The values in the table below are the mean nearest-neighbour distance, minimum direct gap, lattice parameter c and density of 8 crystals of space group P4/nmm, calculated with revTPSS using VASP 6.6.1.

```json
[
  {"crystal": "CsMgBi", "mean nearest-neighbour distance (Å)": 3.31, "minimum direct gap (eV)": 0.7, "c (Å)": 9.1382, "density (g/cm³)": 5.2},
  {"crystal": "NaMgBi", "mean nearest-neighbour distance (Å)": 3.09, "minimum direct gap (eV)": 0.3, "c (Å)": 7.8434, "density (g/cm³)": 4.9},
  {"crystal": "NaMgSb", "mean nearest-neighbour distance (Å)": 3.00, "minimum direct gap (eV)": 1.2, "c (Å)": 7.7041, "density (g/cm³)": 3.4},
  {"crystal": "RbMgBi", "mean nearest-neighbour distance (Å)": 3.27, "minimum direct gap (eV)": 0.5, "c (Å)": 8.7693, "density (g/cm³)": 4.9},
  {"crystal": "KMgBi", "mean nearest-neighbour distance (Å)": 3.23, "minimum direct gap (eV)": 0.6, "c (Å)": 8.4611, "density (g/cm³)": 4.4},
  {"crystal": "SrTiN2", "mean nearest-neighbour distance (Å)": 2.09, "minimum direct gap (eV)": 0.8, "c (Å)": 7.6990, "density (g/cm³)": 4.6},
  {"crystal": "NaMgAs", "mean nearest-neighbour distance (Å)": 2.79, "minimum direct gap (eV)": 1.2, "c (Å)": 7.1719, "density (g/cm³)": 2.9},
  {"crystal": "KMgAs", "mean nearest-neighbour distance (Å)": 2.97, "minimum direct gap (eV)": 1.4, "c (Å)": 7.8180, "density (g/cm³)": 2.8}
]
```

- The largest lattice parameter c belongs to CsMgBi and the smallest lattice parameter c belongs to NaMgAs, with values of 9.1382 Å and 7.1719 Å.
- The mean nearest-neighbour distance and the lattice parameter c broadly go together here, so that a larger mean nearest-neighbour distance usually comes with a larger lattice parameter c.
- Not every pair fits, though. NaMgSb has a mean nearest-neighbour distance of 3.00 Å and KMgAs one of 2.97 Å, so NaMgSb is the one with the larger mean nearest-neighbour distance, and still its lattice parameter c of 7.7041 Å is smaller than the 7.8180 Å of KMgAs.
- The 4 crystals that contain bismuth have a mean lattice parameter c of 8.5530 Å, while the others average 7.5983 Å.